8 crystals that contain scandium listed. Their effective hole mass and minimum direct gap were calculated with mBJ, run in VASP. Structures were relaxed beforehand with a different method, r2SCAN.

| crystal | hole mass (mₑ) | minimum direct gap (eV) |
|---|---|---|
| KScAg4O4 (I-4m2) | 2.111 | 1.95 |
| ScGa3N4 (Pm) | 0.687 | 3.44 |
| Sc5InN6 (Cm) | 0.572 | 2.79 |
| YScAlN3 (Imm2) | 0.453 | 2.03 |
| YSc3Al2N6 (Pmm2) | 0.449 | 1.43 |
| ScCu3Se3 (R-3) | 0.440 | 1.32 |
| YSc2N3 (C2/c) | 0.403 | 1.61 |
| ScPdAs (half-Heusler) | 0.217 | 1.12 |

Crystals with a larger effective hole mass mostly have a larger minimum direct gap too. Not without exceptions. One case that does not fit: KScAg4O4 against Sc5InN6. The effective hole mass of KScAg4O4 is larger (2.111 mₑ against 0.572 mₑ). Its minimum direct gap is smaller (1.95 eV against 2.79 eV).